## Calculated density and volume per atom for crystals of space group P4/mmm

Here 11 crystals of space group P4/mmm appear with their density and volume per atom, each computed with PBEsol using VASP.

```
crystal,density (g/cm³),volume per atom (Å³)
CdSnTeSe,6.8,26.634
La2In8Ir,8.6,24.473
Ba2LaAg3O6,6.7,17.237
SrPbF4,6.2,16.516
KAgF3,4.2,15.945
MnFePt6,18.4,14.437
Nd2HgSnO6,8.2,14.277
La2ZrNiO6,6.8,12.708
NiTc,10.7,12.127
Fe2CoNi,8.8,10.795
Sc3TiAl2O9,4.2,10.061
```

Across these crystals, the volume per atom does not follow the density in any clear way. We obtain the density as mean atomic mass over volume per atom. For a mass in u and a volume in Å³, the factor 1.6605 converts the result to g/cm³. Compare CdSnTeSe and Ba2LaAg3O6: similar densities (6.8 g/cm³, 6.7 g/cm³), clearly different volumes per atom (26.634 Å³, 17.237 Å³).

The calculations do not establish that all of these crystals can be made. Some of them are purely theoretical.